## Results for films that contain antimony: electron affinity and mean nearest-neighbour distance

In the table I have put together the electron affinity and mean nearest-neighbour distance of 12 films that contain antimony. I calculated every value myself in SIESTA 5.4.2 at the PBE level.

```json
[
  {"crystal": "Ga2BiSb(110)", "crystal structure": "I-42d", "film": "8.9 Å", "electron affinity (eV)": 3.8, "mean nearest-neighbour distance (Å)": 2.729},
  {"crystal": "AlGaSbAs(11-20)", "crystal structure": "P3m1", "film": "4.2 Å", "electron affinity (eV)": 3.6, "mean nearest-neighbour distance (Å)": 2.507},
  {"crystal": "InSb(110)", "crystal structure": "zinc blende", "film": "18.8 Å", "electron affinity (eV)": 4.1, "mean nearest-neighbour distance (Å)": 2.876},
  {"crystal": "Ga2SbP(11-20)", "crystal structure": "P3m1", "film": "4.1 Å", "electron affinity (eV)": 3.6, "mean nearest-neighbour distance (Å)": 2.423},
  {"crystal": "In3Sb2As(100)", "crystal structure": "I-4m2", "film": "4.6 Å", "electron affinity (eV)": 3.8, "mean nearest-neighbour distance (Å)": 2.758},
  {"crystal": "Li3Sb(0001)", "crystal structure": "P6_3/mmc", "film": "8.3 Å", "electron affinity (eV)": 1.8, "mean nearest-neighbour distance (Å)": 2.686},
  {"crystal": "AlGa2Sb2As(100)", "crystal structure": "Imm2", "film": "8.6 Å", "electron affinity (eV)": 4.0, "mean nearest-neighbour distance (Å)": 2.597},
  {"crystal": "Lu2Sc2BiSb2P(11-20)", "crystal structure": "–", "film": "9 Å, P at the surface", "electron affinity (eV)": 3.7, "mean nearest-neighbour distance (Å)": 2.747},
  {"crystal": "Ga4SbAsP2(11-20)", "crystal structure": "–", "film": "8 Å, As at the surface", "electron affinity (eV)": 3.9, "mean nearest-neighbour distance (Å)": 2.439},
  {"crystal": "In3SbP2(11-20)", "crystal structure": "P3m1", "film": "6.6 Å", "electron affinity (eV)": 4.3, "mean nearest-neighbour distance (Å)": 2.637},
  {"crystal": "Ga3Sb2As(110)", "crystal structure": "–", "film": "13 Å, As at the surface", "electron affinity (eV)": 4.0, "mean nearest-neighbour distance (Å)": 2.619},
  {"crystal": "AlGaSbP(11-20)", "crystal structure": "P3m1", "film": "6.2 Å", "electron affinity (eV)": 4.4, "mean nearest-neighbour distance (Å)": 2.454}
]
```

Of all the crystals in the table, AlGaSbP(11-20) has the largest electron affinity (4.4 eV) and Li3Sb(0001) the smallest (1.8 eV). As far as this table shows, the mean nearest-neighbour distance does not follow the electron affinity in any obvious way.